### Poisson's ratio, longitudinal speed of sound and elastic constant C44 for crystals of three elements

UPET calculations with PET-OMat-S gave the Poisson's ratio, longitudinal speed of sound and elastic constant C44 of the 14 crystals of three elements tabulated below.

| crystal | Poisson's ratio | longitudinal speed of sound (km/s) | C44 (GPa) |
|---|---|---|---|
| Mn2FeTe3 (R32) | 0.19 | 3.1 | 30.86 |
| TaNb2B2 (P4/mbm) | 0.23 | 6.9 | 179.13 |
| NaZnAs (P4/nmm) | 0.25 | 3.8 | 19.60 |
| Al4Sb3As (P3m1) | 0.26 | 4.8 | 24.86 |
| FeNiIr2 (P4/mmm) | 0.28 | 5.0 | 169.31 |
| V3Mn3Sn2 (P-6m2) | 0.29 | 4.7 | 54.03 |
| TiGa2Ag (P4/mmm) | 0.29 | 4.7 | 51.07 |
| MgZn3Te4 (P-43m) | 0.30 | 3.6 | 24.57 |
| Li2VS2 (P-4m2) | 0.31 | 4.9 | 13.69 |
| RbAl6Au4 (P-6m2) | 0.32 | 3.9 | 42.01 |
| Ni2CuRu (P-6m2) | 0.32 | 5.5 | 70.07 |
| ZrV2H4 (I4_1/a) | 0.33 | 6.6 | 62.33 |
| HfCo3C (Pm-3m) | 0.37 | 5.3 | 44.08 |
| Fe2CoPd (R-3m) | 0.39 | 4.9 | 39.54 |

As a rule, the longitudinal speed of sound is higher where the elastic constant C44 is higher. RbAl6Au4 is an exception: its elastic constant C44 is higher than that of Li2VS2 (42.01 GPa against 13.69 GPa), yet its longitudinal speed of sound is lower (3.9 km/s against 4.9 km/s). The highest elastic constant C44 belongs to TaNb2B2 (179.13 GPa), the lowest elastic constant C44 to Li2VS2 (13.69 GPa).